**Calculated density, mean nearest-neighbour distance and formation energy of crystals that contain gallium**

The table below lists the density, mean nearest-neighbour distance and formation energy of 11 crystals that contain gallium. I calculate all values with r2SCAN in the unnamed plane-wave code. Whether all of these crystals can be made is not something these calculations show, and some exist only on paper.

```
crystal      structure  density (g/cm³)  mean nearest-neighbour distance (Å)  formation energy (eV/atom)
Sr3GaO           Pm-3m              4.3                               2.7728                     −1.3691
LaGa3Pd2        P6/mmm              8.5                               2.7417                     −0.8056
Ga5In3Sb8        I-4m2              5.5                               2.7003                     −0.2063
GaInTeSe          Ima2              5.7                               2.6943                     −0.4626
Ga2In2Sb3P        Cmm2              5.4                               2.5737                     −0.2281
GaIn2As3          Imm2              5.5                               2.5198                     −0.4012
GaCd2AgSe3S         Cm              5.4                               2.4375                     −0.6708
Ga7BAs8             Pm              5.3                               2.3334                     −0.3588
Ga4InN5           R-3m              7.7                               2.1392                     −0.0817
La2MnGaO6          R-3              6.9                               2.0678                     −2.9522
LaAl2GaO6           R3              5.7                               1.9565                     −2.9879
```

The mean nearest-neighbour distance tells you little about the formation energy here. The two show no clear link in this table. Ga4InN5 has the highest formation energy in the table, −0.0817 eV/atom, and LaAl2GaO6 the lowest, −2.9879 eV/atom. Averaged over the crystals that contain oxygen, 3 in all, the formation energy is −2.4364 eV/atom. For the rest it is −0.4019 eV/atom.